# Table of substitution energy and density of states near the Fermi level for molybdenum-doped crystals

The table below gives the substitution energy and density of states near the Fermi level of 9 molybdenum-doped crystals, as calculated with PBEsol in VASP 6.6.1.

```
crystal   crystal structure                                                                defect  substitution energy (eV)  DOS within 0.4 eV of the Fermi level (states/eV per atom)
HfB2                 P6/mmm                                            Mo-doped, cell of 24 atoms                     2.262                                                        0.2
TiC               rock salt                                            Mo-doped, cell of 32 atoms                     1.126                                                        0.2
Hf2TiC2N               I4mm                                            Mo-doped, cell of 30 atoms                     2.689                                                        0.2
ZrHfN2                P-3m1                                            Mo-doped, cell of 32 atoms                     3.098                                                        0.3
Ta2Nb2C3                R3m                                            Mo-doped, cell of 28 atoms                     0.748                                                        0.4
V2N3                  P-3m1                                            Mo-doped, cell of 35 atoms                     1.138                                                        0.5
TiSi                   Cmmm                                            Mo-doped, cell of 32 atoms                     0.910                                                        0.6
ZrTi2                 P-6m2                                            Mo-doped, cell of 36 atoms                     0.086                                                        1.2
Ti                      hcp  Mo-doped, +1.6% biaxial strain in the (0001) plane, cell of 36 atoms                     0.656                                                        1.3
```

A tendency can be seen for the substitution energy to be lower where the density of states near the Fermi level is higher. An exception is seen with Mo-doped ZrHfN2 and Mo-doped HfB2: Mo-doped ZrHfN2 has the higher density of states near the Fermi level (0.3 states/eV per atom against 0.2 states/eV per atom), yet its substitution energy (3.098 eV) is higher than that of Mo-doped HfB2 (2.262 eV).

Only neutral defects were considered, and their energies were obtained for atoms exchanged with the pure elements.